### A computational survey of density of states near the Fermi level, surface energy, work function and mean nearest-neighbour distance in films that contain platinum

We report the density of states near the Fermi level, surface energy, work function and mean nearest-neighbour distance of 17 films that contain platinum, calculated at the PBE level with CP2K 2026.2.

| crystal | crystal structure | film | DOS within 0.2 eV of the Fermi level (states/eV per atom) | surface energy (J/m²) | work function (eV) | mean nearest-neighbour distance (Å) |
|---|---|---|---|---|---|---|
| PtSn4(001) | Ccce | 13.1 Å | 0.49 | 0.584 | 4.20 | 2.75 |
| TiAl3CuPt(010) | Amm2 | 5.5 Å | 0.63 | 1.757 | 4.10 | 2.63 |
| Pt2Si(100) | I4/mmm | 11.9 Å | 0.41 | 1.624 | 5.28 | 2.47 |
| AlNiPtAs(100) | Pmn2_1 | 3.7 Å | 0.52 | 1.025 | 4.29 | 2.44 |
| NiPtSi(110) | I-4m2 | 9.8 Å | 0.47 | 1.486 | 5.00 | 2.37 |
| LaPtGe(110) | I4_1md | 4.6 Å | 0.58 | 0.974 | 3.02 | 2.61 |
| MnPt3(111) | Cu3Au type | 4.5 Å | 1.05 | 1.735 | 5.07 | 2.74 |
| NbPt2(010) | Immm | 9.9 Å | 0.86 | 2.709 | 4.72 | 2.78 |
| VPt2(001) | Immm | 16.8 Å | 1.05 | 2.283 | 5.22 | 2.70 |
| PtTe2(10-10) | CdI2 type | 10.5 Å | 0.55 | 0.563 | 4.41 | 2.70 |
| PtIr3(010) | Pmmn | 7.7 Å | 1.42 | 2.728 | 5.65 | 2.68 |
| NiPtRu2(110) | P4mm | 9.5 Å | 1.30 | 2.493 | 5.04 | 2.56 |
| PdPtSi2(010) | Pmn2_1 | 11.1 Å | 0.33 | 1.584 | 4.80 | 2.43 |
| TiPtSi2(010) | Pmn2_1 | 11.3 Å | 0.74 | 1.496 | 4.04 | 2.52 |
| PdPtSi(100) | I-4m2 | 10.1 Å | 0.38 | 1.263 | 5.03 | 2.45 |
| NiPtSiGe(110) | P4mm | 9.4 Å | 0.26 | 0.679 | 4.64 | 2.43 |
| PtMo(100) | Pmma | 4.5 Å | 1.29 | 2.226 | 4.94 | 2.63 |

Of the crystals considered, PtIr3(010) has the highest surface energy, at 2.728 J/m², whereas PtTe2(10-10) has the lowest, at 0.563 J/m². On the whole, the data show a positive tendency, with a higher surface energy mostly found alongside a higher density of states near the Fermi level. Comparing PtTe2(10-10) with PdPtSi2(010) illustrates a departure from the trend. With a density of states near the Fermi level of 0.55 states/eV per atom against 0.33 states/eV per atom, PtTe2(10-10) might be expected to follow the pattern, yet its surface energy of 0.563 J/m² is lower than the 1.584 J/m² found for PdPtSi2(010).